# Net spin moments per atom in crystals of space group P4/mmm, calculated values

For 13 crystals of space group P4/mmm, the table gives the net spin moments per atom as calculated with WC using FLEUR. Structural relaxation preceded these calculations and used PBEsol. No calculation is needed for the mean atomic mass, which the formula fixes.

```json
[
  {"crystal": "Fe2NiPt", "mean atomic mass (u)": 91.37, "net moment per atom (μB)": 1.6},
  {"crystal": "FeCo2Ni", "mean atomic mass (u)": 58.10, "net moment per atom (μB)": 1.6},
  {"crystal": "ZnFe2Pd", "mean atomic mass (u)": 70.87, "net moment per atom (μB)": 0.0},
  {"crystal": "MnFeNi6", "mean atomic mass (u)": 57.87, "net moment per atom (μB)": 1.2},
  {"crystal": "Mn2Pd5Pt", "mean atomic mass (u)": 104.63, "net moment per atom (μB)": 1.1},
  {"crystal": "Co7Pd6Pt", "mean atomic mass (u)": 89.01, "net moment per atom (μB)": 1.1},
  {"crystal": "CdCoO2", "mean atomic mass (u)": 50.84, "net moment per atom (μB)": 0.7},
  {"crystal": "NbZn2Ni9", "mean atomic mass (u)": 62.66, "net moment per atom (μB)": 0.1},
  {"crystal": "Al6CoPtRh4", "mean atomic mass (u)": 68.96, "net moment per atom (μB)": 0.0},
  {"crystal": "FeCoPtMo", "mean atomic mass (u)": 101.45, "net moment per atom (μB)": 0.9},
  {"crystal": "CoNiPt4", "mean atomic mass (u)": 149.66, "net moment per atom (μB)": 0.7},
  {"crystal": "Mn2AlCo4Ge", "mean atomic mass (u)": 55.65, "net moment per atom (μB)": 1.1},
  {"crystal": "MnFe5Ni6", "mean atomic mass (u)": 57.19, "net moment per atom (μB)": 1.4}
]
```

Sorting the table by mean atomic mass leaves the net spin moment per atom without a clear pattern.